This table covers 10 crystals of four elements. Listed are densities of states near the Fermi level, calculated at the optB88-vdW level with CP2K 2026.2. Before the calculations, each structure was relaxed with PBE. The mean atomic mass is not a calculated result. It follows from the formula.

```
crystal,DOS within 0.2 eV of the Fermi level (states/eV per atom),mean atomic mass (u)
LiAgB2C2 (P-3m1),0.09,27
Si3GeSnC3 (P3m1),0.15,39
ZrHf2CN2 (P-3m1),0.27,81
Zr2Hf2NbN5 (I4/mmm),0.31,70
Hf2Ti2CN3 (R-3m),0.35,63
Li2ScTaS4 (P2/m),0.35,46
Ti2NbCN2 (P-3m1),0.38,38
Ta2NbCN2 (P3m1),0.40,82
Zr2HfTaGe4 (Pmmm),0.44,104
Y4MgScIr2 (R-3m),0.82,101
```

Y4MgScIr2 has the highest density of states near the Fermi level, 0.82 states/eV per atom, and LiAgB2C2 the lowest, 0.09 states/eV per atom. Density of states near the Fermi level generally follows mean atomic mass: crystals whose mean atomic mass is higher mostly have a higher density of states near the Fermi level.

The tendency does not hold for ZrHf2CN2 and Ti2NbCN2. With mean atomic mass values of 81 u and 38 u, the density of states near the Fermi level of ZrHf2CN2 is lower: 0.27 states/eV per atom against 0.38 states/eV per atom. The 6 crystals that contain carbon have a mean density of states near the Fermi level of 0.27 states/eV per atom. The others average 0.48 states/eV per atom.